The static permittivity, formation energy, shear modulus and refractive index below are computed values. We got them with PBE+D3(BJ) in VASP, for 13 crystals of three elements.

| crystal | structure | static relative permittivity | formation energy (eV/atom) | shear modulus (GPa) | long-wavelength refractive index |
|---|---|---|---|---|---|
| MgSnS2 | I4mm | 74.4 | −0.917 | 19.6 | 3.417 |
| KNbCl6 | F-43m | 7.1 | −1.568 | 4.8 | 1.836 |
| ZrHfS4 | P-3m1 | 34.0 | −1.679 | 28.6 | 3.100 |
| LiHO | P4/nmm | 7.1 | −1.624 | 13.6 | 1.540 |
| Au2BrCl | I-4m2 | 6.0 | −0.180 | 3.0 | 2.372 |
| MgCdCl4 | C2/m | 6.3 | −1.582 | 11.4 | 1.785 |
| ZnSn3O4 | Amm2 | 16.1 | −1.267 | 20.6 | 2.622 |
| ZrHfCl8 | P2 | 5.9 | −1.934 | 6.5 | 1.819 |
| LaYI6 | R3 | 7.5 | −1.787 | 5.5 | 2.101 |
| ZrPI | P3m1 | 19.7 | −0.951 | 24.1 | 3.544 |
| ZnSn5O6 | Pm | 17.5 | −1.300 | 22.0 | 2.726 |
| YIO | P4/nmm | 13.0 | −2.961 | 25.5 | 2.222 |
| Mg2CdCl6 | C2/m | 6.0 | −1.720 | 11.7 | 1.755 |

Now compare the static permittivity with the refractive index. A higher static permittivity mostly comes with a higher refractive index. Here's an exception. The static permittivity of KNbCl6, 7.1, is higher than the 6.0 of Au2BrCl. Even so, the refractive index of KNbCl6 is lower: 1.836, where Au2BrCl has 2.372. Mean refractive index: 1.913 for the 5 crystals that contain chlorine, 2.659 for the others.